Below are maximum shift of a host atom, defect formation energy and outward shift of the neighbours for 8 sulfur vacancies. All values come from PET-OMat-S+D3(BJ) calculations run in UPET.

```
crystal	crystal structure	defect	max. shift of a host atom (Å)	defect formation energy (eV)	mean outward shift of neighbours (Å)
GeSeS	P3m1	S vacancy (site 2 of 2), cell of 23 atoms	0.412	1.214	0.103
ZrSn2S6	C2/m	S vacancy (next to 2 Sn and 1 Zr), cell of 26 atoms	0.513	1.944	0.118
Bi2Sb2Te3S3	R3m	S vacancy (site 1 of 3), cell of 29 atoms	0.145	1.980	-0.130
MgZnCd2S4	Pm	S vacancy (next to 1 Cd, 1 Mg and 2 Zn), −1.2% biaxial strain in the (001) plane, cell of 31 atoms	1.008	3.336	-0.206
MoSeS	Cm	S vacancy (site 1 of 3), cell of 26 atoms	0.061	3.405	0.014
WMoSeS3	P3m1	S vacancy (site 4 of 6), cell of 35 atoms	0.106	3.535	0.001
WSeS	R3m	S vacancy, cell of 35 atoms	0.079	3.711	-0.013
ZrHfSeS3	P3m1	S vacancy (site 2 of 3), cell of 23 atoms	0.063	4.022	0.063
```

No crystal in the table exceeds the defect formation energy of the S vacancy in ZrHfSeS3, 4.022 eV, and none falls below that of the S vacancy in GeSeS, 1.214 eV. For most crystals, the larger the maximum shift of a host atom, the lower the defect formation energy. The trend does not always hold. The S vacancy in MgZnCd2S4 has a larger maximum shift of a host atom than the S vacancy in GeSeS (1.008 Å against 0.412 Å), yet its defect formation energy is higher: 3.336 eV compared with 1.214 eV. The tendency likewise fails for the S vacancy in WSeS and the S vacancy in MoSeS. With 0.079 Å against 0.061 Å, the S vacancy in WSeS has the larger maximum shift of a host atom, while its defect formation energy (3.711 eV) is higher than that of the S vacancy in MoSeS (3.405 eV). The energies refer to neutral defects and to atoms taken from or returned to the pure elements.